Point defects in crystals that contain germanium: distance to the site's neighbours and maximum atomic spin moment

We report here the distance to the site's neighbours and maximum atomic spin moment of 8 point defects in crystals that contain germanium, as calculated at the PBEsol level in GPAW.

| crystal | crystal structure | defect | mean distance to neighbours (Å) | max. spin moment of an atom (μB) |
|---|---|---|---|---|
| Cu3Ge | P-6m2 | 8.33% Fe | 2.61 | 2.673 |
| Co4SiGe3 | R3 | 12.5% Fe, −1% biaxial strain in the (0001) plane | 2.59 | 0.561 |
| MnAlGe | P4/nmm | 12.5% Mg | 2.69 | 2.039 |
| SiGe | zinc blende | Co-doped, cell of 32 atoms | 2.29 | 0.640 |
| Ge3N4 | I-43d | C-doped, cell of 28 atoms | 1.91 | 0.233 |
| GeO2 | Pbcn | 12.5% Ag | 2.04 | 0.359 |
| Si2GeN4 | Cc | 12.5% B | 1.60 | 0.059 |
| CrGeTe3 | – | 16.7% Al, sheet | 2.80 | 2.802 |

The distance to the site's neighbours and the maximum atomic spin moment broadly increase together across the table. The comparison of Co4SiGe3 with 12.5% Fe with Co-doped SiGe runs counter to this trend. Although Co4SiGe3 with 12.5% Fe has the larger distance to the site's neighbours of the two (2.59 Å against 2.29 Å), its maximum atomic spin moment is smaller (0.561 μB against 0.640 μB).